The table below lists the density of states near the Fermi level and work function of 8 films that contain nitrogen, all calculated with r2SCAN+rVV10 in VASP 6.6.1. Before these calculations, the crystal structures had been relaxed with PBE.

| crystal | crystal structure | film | DOS within 0.2 eV of the Fermi level (states/eV per atom) | work function (eV) |
|---|---|---|---|---|
| TaW2CN2(010) | Amm2 | 17.6 Å | 0.297 | 4.82 |
| Hf2TiN3(010) | Immm | 6.7 Å | 0.350 | 2.35 |
| TiVW2N2(100) | Imm2 | 8.4 Å | 0.620 | 3.94 |
| WMoN2(100) | Imm2 | 4.3 Å | 0.660 | 4.33 |
| TiMoN2(11-20) | P-6m2 | 5.7 Å | 0.715 | 4.15 |
| ZrNbN2(11-20) | P-6m2 | 4.6 Å | 0.721 | 3.88 |
| CrN(11-20) | WC type | 6.7 Å | 0.889 | 4.64 |
| Hf4CN(010) | Cmmm | 3.8 Å | 0.928 | 3.75 |

The density of states near the Fermi level spans from 0.297 states/eV per atom for TaW2CN2(010) up to 0.928 states/eV per atom for Hf4CN(010). The density of states near the Fermi level does not follow the work function in any obvious pattern within this set. Averaged over the 3 crystals that contain tungsten, the density of states near the Fermi level is 0.526 states/eV per atom. For the remaining crystals it is 0.721 states/eV per atom.